### Table of calculated minimum direct gaps: crystals of space group C2

The values in this table come from r2SCAN+rVV10 calculations in VASP and cover the minimum direct gaps of 11 crystals of space group C2. A relaxation with PBEsol precedes these calculations and supplies the crystal structures. The formula alone fixes the mean atomic mass, so this column is not a calculated result.

```
crystal,minimum direct gap (eV),mean atomic mass (u)
SiGe4Sn,0.73,72.9
AuAsP2Se7,0.89,80.6
AuAsP2S7,1.39,50.8
Hf3Ge3N8,2.13,61.8
Si2GePbO8,2.44,38.7
AuAsP2O7,2.70,40.5
BaTi2O5,2.98,39.1
Si3Ge3N8,3.65,29.6
TiGe2O6,4.84,32.1
Zr2HfO6,4.98,50.8
ZrSi3O8,5.65,25.3
```

The largest minimum direct gap belongs to ZrSi3O8 (5.65 eV), the smallest to SiGe4Sn (0.73 eV). Crystals with a larger minimum direct gap mostly have a lower mean atomic mass. The tendency does not hold between Zr2HfO6 and Si2GePbO8: the minimum direct gap is 4.98 eV for Zr2HfO6 and 2.44 eV for Si2GePbO8, but the mean atomic mass is 50.8 u for Zr2HfO6 and 38.7 u for Si2GePbO8, so Zr2HfO6 has the higher mean atomic mass.